Calculated maximum gap near the Fermi level, outward shift of the neighbours and maximum shift of a host atom of point defects in crystals that contain antimony

This table contains 10 point defects in crystals that contain antimony. Their maximum gap near the Fermi level, outward shift of the neighbours and maximum shift of a host atom were computed with PBE in VASP.

| crystal | crystal structure | defect | max. gap near the Fermi level (eV) | mean outward shift of neighbours (Å) | max. shift of a host atom (Å) |
|---|---|---|---|---|---|
| B4SbP3 | P-43m | P-on-B antisite, cell of 32 atoms | 0.2 | 0.3 | 0.309 |
| Sb4Te3S3 | – | Te vacancy (6-fold site), sheet, cell of 19 atoms | 1.0 | −0.1 | 0.813 |
| AlBSbAs | R3m | B-on-Al antisite, cell of 28 atoms | 0.8 | −0.3 | 0.255 |
| AlGaSbAs | R3m | Al-on-As antisite, cell of 28 atoms | 0.5 | 0.0 | 0.090 |
| BiSbTe2Se | – | Bi vacancy, sheet, cell of 34 atoms | 0.6 | −0.2 | 0.585 |
| GaSb3Te4Se2 | – | Te vacancy (site 1 of 4), sheet, cell of 19 atoms | 0.4 | 0.2 | 0.462 |
| B3SbP2 | P3m1 | P vacancy (site 1 of 2), cell of 23 atoms | 0.4 | 0.7 | 0.862 |
| Al4GaSb5 | Cm | Al vacancy (site 1 of 4), cell of 29 atoms | 0.7 | −0.3 | 0.289 |
| AlSb | Cmc2_1 | Sb-on-Al antisite, +1.2% biaxial strain in the (11-20) plane, cell of 32 atoms | 0.4 | 0.3 | 0.316 |
| BiSb3Te3S3 | – | Bi-on-Te antisite (site 2 of 3), sheet, cell of 20 atoms | 0.8 | −0.1 | 0.256 |

As a rule, crystals whose outward shift of the neighbours is larger have a smaller maximum gap near the Fermi level. An exception is formed by the Te vacancy in Sb4Te3S3 and the Al vacancy in Al4GaSb5: the Te vacancy in Sb4Te3S3 has the larger outward shift of the neighbours (−0.1 Å against −0.3 Å), yet its maximum gap near the Fermi level is larger (1.0 eV against 0.7 eV).